Calculations with VASP at the PBEsol0 level have now been completed for 10 crystals that contain scandium, and the table gives their minimum direct gaps. Relaxation of the structures had been done with PBE before this step. As for the mean atomic mass, it is given by the formula rather than computed.

```
crystal           mean atomic mass (u)  minimum direct gap (eV)
YScAlN3 (I4mm)                   33.81                    2.313
ScVSi2O8 (I-4m2)                 23.34                    3.135
Sc2GaN3 (P3m1)                   33.61                    3.932
ScAlN2 (C2/m)                    24.99                    4.150
Sc2AlN3 (I-4m2)                  26.49                    4.281
ScInO3 (R32)                     41.55                    5.209
ScAl7N8 (Pm)                     21.62                    5.845
ScGaO3 (R3c)                     32.54                    5.904
ScGaO3 (Pnma)                    32.54                    6.396
Sc2Si2O7 (C2/m)                  23.46                    7.233
```

Across these crystals, mean atomic mass does not follow minimum direct gap in any obvious way. The minimum direct gap of ScAl7N8 (5.845 eV) is close to that of ScGaO3 (R3c) (5.904 eV), but the mean atomic mass is not: 21.62 u compared with 32.54 u. Averaged over the 5 crystals that contain oxygen, the minimum direct gap is 5.575 eV, compared with 4.104 eV for all others.